Computed maximum shift of a host atom and defect formation energy of lithium interstitials in crystals that contain germanium

Calculations with MACE-MPA-0, performed in MACE, yield the maximum shift of a host atom and defect formation energy of the 13 lithium interstitials in crystals that contain germanium listed below.

| crystal | crystal structure | defect | max. shift of a host atom (Å) | defect formation energy (eV) |
|---|---|---|---|---|
| SiGeSn2O8 | Cmm2 | Li interstitial, cell of 25 atoms | 0.14 | -1.033 |
| Si8Ge3Sn | P3m1 | Li interstitial, cell of 37 atoms | 0.08 | 0.026 |
| Ge3Sn3N8 | P-6 | Li interstitial, cell of 29 atoms | 0.18 | -1.051 |
| Ge3Sn | P-4m2 | Li interstitial, cell of 33 atoms | 0.08 | -0.261 |
| SiGeSn2 | P3m1 | Li interstitial, cell of 37 atoms | 0.07 | -0.181 |
| Si3Ge3N8 | P-6 | Li interstitial, cell of 29 atoms | 0.15 | -0.919 |
| Si2GeO6 | C2 | Li interstitial, cell of 37 atoms | 0.19 | -1.756 |
| Si5Ge5Sn4 | Cm | Li interstitial, cell of 29 atoms | 0.09 | -0.210 |
| SiGe | zinc blende | Li interstitial, cell of 55 atoms | 0.07 | 0.158 |
| Si2Ge | Cm | Li interstitial, cell of 37 atoms | 0.09 | 0.105 |
| ZrHfTiGeO8 | I-4 | Li interstitial, cell of 25 atoms | 0.20 | -0.457 |
| SiGe5 | P6_3mc | Li interstitial, cell of 49 atoms | 0.05 | 0.052 |
| Mg2GeO4 | P-3m1 | Li interstitial, cell of 29 atoms | 0.28 | -1.106 |

The maximum shift of a host atom and the defect formation energy tend to move in opposite directions across the table. An exception is the Li interstitial in Si2Ge compared with the Li interstitial in SiGeSn2. Although the Li interstitial in Si2Ge has the larger maximum shift of a host atom, 0.09 Å against 0.07 Å, its defect formation energy of 0.105 eV is higher than the -0.181 eV of the Li interstitial in SiGeSn2. With respect to the defect formation energy, the extremes are the Li interstitial in SiGe at 0.158 eV and the Li interstitial in Si2GeO6 at -1.756 eV. Only neutral defects are treated, and the pure elements serve as the source and sink of the exchanged atoms.